For 6 point defects in crystals that contain gallium the calculated maximum shift of a host atom, outward shift of the neighbours and maximum atomic spin moment are given below. The calculations used PBE and were run in GPAW.

| crystal | crystal structure | defect | max. shift of a host atom (Å) | mean outward shift of neighbours (Å) | max. spin moment of an atom (μB) |
|---|---|---|---|---|---|
| Ga2CdS4 | I-4 | Cd vacancy, cell of 34 atoms | 0.191 | -0.2 | 0.2 |
| MnGa4 | Im-3m | Mn vacancy, cell of 29 atoms | 0.112 | -0.1 | 1.2 |
| MnGaCo2 | Heusler | Mn-on-Ga antisite, cell of 32 atoms | 0.055 | -0.1 | 2.8 |
| Ga2NiS4 | – | Ni vacancy, sheet, cell of 27 atoms | 0.089 | 0.0 | 0.9 |
| AlGaS3 | C2/m | S-on-Al antisite, cell of 30 atoms | 0.363 | 0.1 | 0.2 |
| Al3Ga3SbAs5 | Cm | Sb-on-Al antisite (site 2 of 3), cell of 24 atoms | 0.992 | 0.3 | 0.0 |

On the whole, the maximum atomic spin moment falls as the maximum shift of a host atom rises: where the maximum shift of a host atom is larger, the maximum atomic spin moment is mostly smaller. The tendency does not hold for the Mn vacancy in MnGa4 and the Ni vacancy in Ga2NiS4. Although the Mn vacancy in MnGa4 has the larger maximum shift of a host atom, 0.112 Å compared with 0.089 Å, its maximum atomic spin moment of 1.2 μB is larger than the 0.9 μB of the Ni vacancy in Ga2NiS4. The Sb-on-Al antisite in Al3Ga3SbAs5 has the largest maximum shift of a host atom here, at 0.992 Å, and the Mn-on-Ga antisite in MnGaCo2 the smallest, at 0.055 Å.